With PET-OMat-S in UPET 0.3.1, the distance to the site's neighbours and change in volume per atom were calculated for 8 point defects in crystals that contain silicon. The table collects the results.

| crystal | crystal structure | defect | mean distance to neighbours (Å) | change in volume (%) |
|---|---|---|---|---|
| Mg3In2SiO8 | Cm | F-doped, cell of 28 atoms | 1.946 | 4.82 |
| Si5PbN8 | R-3m | C-doped, cell of 28 atoms | 1.956 | 0.53 |
| Mg2SiSnO6 | R3 | Ti-doped, cell of 40 atoms | 1.998 | -1.29 |
| Si7Ge | Pm | 3.57% P | 2.359 | -0.74 |
| ScAuSi | P-6m2 | In-doped, cell of 24 atoms | 2.630 | 2.20 |
| W4Si7Ge | Amm2 | Zn-doped, cell of 24 atoms | 2.664 | 0.62 |
| Zr3HfSi4S4 | I4mm | Se-doped, cell of 24 atoms | 2.752 | 1.11 |
| K2CdSiSe4 | I-4 | Bi-doped, cell of 32 atoms | 2.934 | 1.85 |

Of all entries, F-doped Mg3In2SiO8 has the largest change in volume per atom (4.82 %) and Ti-doped Mg2SiSnO6 the smallest (-1.29 %). Between distance to the site's neighbours and change in volume per atom there is no evident trend across the listed crystals. With distance to the site's neighbours values of 1.946 Å and 1.956 Å, F-doped Mg3In2SiO8 and C-doped Si5PbN8 are almost alike in this respect. Their change in volume per atom, however, differs clearly, at 4.82 % and 0.53 %.